### Density of states near the Fermi level and distance to the site's neighbours of point defects in crystals that contain tungsten

The table lists density of states near the Fermi level and distance to the site's neighbours for 7 point defects in crystals that contain tungsten. All values were calculated with PBE in SIESTA 5.4.2.

```
crystal  crystal structure                      defect  DOS within 0.4 eV of the Fermi level (states/eV per atom)  mean distance to neighbours (Å)
W                      bcc                    12.5% Mo                                                      0.508                             2.76
RuWO4                 Cmmm                       25% P                                                      0.423                             2.37
W2Si3C5               P3m1                       20% N                                                      0.414                             2.05
TaWS4                    –             6.25% Cl, sheet                                                      0.334                             2.54
WSiC2                 P3m1                     6.25% P                                                      0.324                             2.26
Ti4WC5                R-3m                     6.67% P                                                      0.288                             2.34
ReWO6               P4/mmm  Ta-doped, cell of 32 atoms                                                      0.143                             1.96
```

As a rule, the entries with a larger distance to the site's neighbours are also those with a higher density of states near the Fermi level. Compare Ti4WC5 with 6.67% P with W2Si3C5 with 20% N. Ti4WC5 with 6.67% P has the larger distance to the site's neighbours, 2.34 Å against 2.05 Å, and still its density of states near the Fermi level of 0.288 states/eV per atom is lower than the 0.414 states/eV per atom of W2Si3C5 with 20% N. At the top of the range in distance to the site's neighbours stands W with 12.5% Mo with 2.76 Å. At the bottom stands Ta-doped ReWO6 with 1.96 Å.